The values below are elastic constant C12, volume per atom and density of 7 crystals of two elements, computed with rev-vdW-DF2 as implemented in VASP.

\begin{tabular}{lrrrr}
\hline
crystal & structure & C12 (GPa) & volume per atom (Å³) & density (g/cm³) \\
\hline
MnCl2 & R-3m & 22 & 22.4 & 3.1 \\
GaS & P6\_3/mmc & 28 & 21.8 & 3.9 \\
NiO & P4/nmm & 123 & 10.4 & 6.0 \\
AlCo & CsCl type & 134 & 11.4 & 6.3 \\
PbS & rock salt & 15 & 26.5 & 7.5 \\
HgI & I4/mmm & 15 & 35.4 & 7.7 \\
LuGa3 & Cu3Au type & 46 & 18.3 & 8.7 \\
\hline
\end{tabular}

The elastic constant C12 generally runs against the volume per atom: a larger volume per atom mostly comes with a lower elastic constant C12. Compare AlCo and NiO: the volume per atom is 11.4 Å³ for AlCo and 10.4 Å³ for NiO, yet the elastic constant C12 of AlCo, 134 GPa, is higher than that of NiO, 123 GPa.